Results for crystals of space group Ima2: lattice parameter b and longitudinal speed of sound

We calculate lattice parameter b and longitudinal speed of sound for 9 crystals of space group Ima2 with PET-OMAD-S, running UPET, and list the results below.

| crystal | b (Å) | longitudinal speed of sound (km/s) |
|---|---|---|
| GaInSb2 | 8.9493 | 3.6 |
| ZnBeTeSe | 7.9140 | 4.4 |
| YAlN2 | 6.8303 | 6.5 |
| GaAlSb2 | 8.6755 | 4.2 |
| In2AsP | 8.4636 | 4.3 |
| ZrSnN2 | 8.1615 | 4.3 |
| HfSnN2 | 8.0968 | 3.9 |
| TiSnN2 | 7.9009 | 5.2 |
| HfMoSi | 6.2389 | 5.3 |

We see a general tendency for a higher longitudinal speed of sound to go with a smaller lattice parameter b. In2AsP and HfSnN2 do not fit the tendency. With the higher longitudinal speed of sound (4.3 km/s against 3.9 km/s), In2AsP still has the larger lattice parameter b (8.4636 Å against 8.0968 Å). TiSnN2 and HfMoSi have nearly the same longitudinal speed of sound (5.2 km/s and 5.3 km/s), but their lattice parameter b differs clearly: 7.9009 Å against 6.2389 Å.